We ran PBE+D3 calculations in SIESTA 5.4.2 for 10 crystals of space group Pm, and the table gives their lattice parameter b, volume per atom and minimum direct gap.

| crystal | b (Å) | volume per atom (Å³) | minimum direct gap (eV) |
|---|---|---|---|
| BiSb3Te2Se4 | 4.2235 | 30.10 | 0.316 |
| Ga8Te3Se3S2 | 3.9250 | 27.14 | 0.496 |
| Al8Te3Se3S2 | 3.8694 | 27.20 | 1.028 |
| RbNaH2O2 | 4.0843 | 16.05 | 2.559 |
| CsNaH2O2 | 4.1993 | 18.35 | 2.595 |
| KNaH2O2 | 3.8390 | 13.02 | 2.944 |
| Cd3HgSeS3 | 4.2014 | 26.27 | 0.582 |
| LaBrCl2 | 4.4557 | 28.06 | 3.466 |
| Zn3HgS4 | 3.8966 | 21.26 | 1.314 |
| MgZnO2 | 3.3047 | 12.17 | 1.862 |

Of all entries, LaBrCl2 has the largest lattice parameter b (4.4557 Å) and MgZnO2 the smallest lattice parameter b (3.3047 Å). There is a tendency for the volume per atom to be larger in crystals whose lattice parameter b is larger. Compare CsNaH2O2 with Al8Te3Se3S2. With 4.1993 Å, CsNaH2O2 has a larger lattice parameter b than Al8Te3Se3S2 (3.8694 Å), and still its volume per atom of 18.35 Å³ is smaller than that of Al8Te3Se3S2, which is 27.20 Å³. For BiSb3Te2Se4 and CsNaH2O2 the lattice parameter b is almost the same, 4.2235 Å and 4.1993 Å, but the volumes per atom differ clearly, at 30.10 Å³ and 18.35 Å³.